### Worked example with crystals of the CsCl type: maximum zone-centre phonon frequency without LO shift, lattice parameter a, density and Fermi velocity

Here we look at 6 crystals of the CsCl type. For each one, the table gives the maximum zone-centre phonon frequency without LO shift, lattice parameter a, density and Fermi velocity as calculated with rev-vdW-DF2 using CP2K.

```
crystal	max. phonon at Γ, no LO shift (cm⁻¹)	a (Å)	density (g/cm³)	mean Fermi velocity (×10⁵ m/s)
AlRu	307.53	3.00	7.846	5.5
AlNi	291.36	2.88	5.939	7.4
AlIr	283.20	3.01	13.356	4.5
GaRu	207.18	3.03	10.219	4.5
AgW	161.34	3.21	14.651	3.8
HfRu	160.68	3.23	13.764	7.0
```

Next, compare maximum zone-centre phonon frequency without LO shift and lattice parameter a. In this table, a higher maximum zone-centre phonon frequency without LO shift usually goes along with a smaller lattice parameter a. Not every pair follows it. Compare AlRu and AlNi: the maximum zone-centre phonon frequency without LO shift of AlRu is 307.53 cm⁻¹, that of AlNi is 291.36 cm⁻¹, but for the lattice parameter a we find 3.00 Å for AlRu and 2.88 Å for AlNi, so the lattice parameter a of AlRu is larger. The largest lattice parameter a belongs to HfRu, at 3.23 Å. At the other end sits AlNi, whose lattice parameter a of 2.88 Å is the smallest in the table. Of the crystals listed, 3 contain aluminium. Their mean lattice parameter a is 2.96 Å, while the others have a mean of 3.16 Å.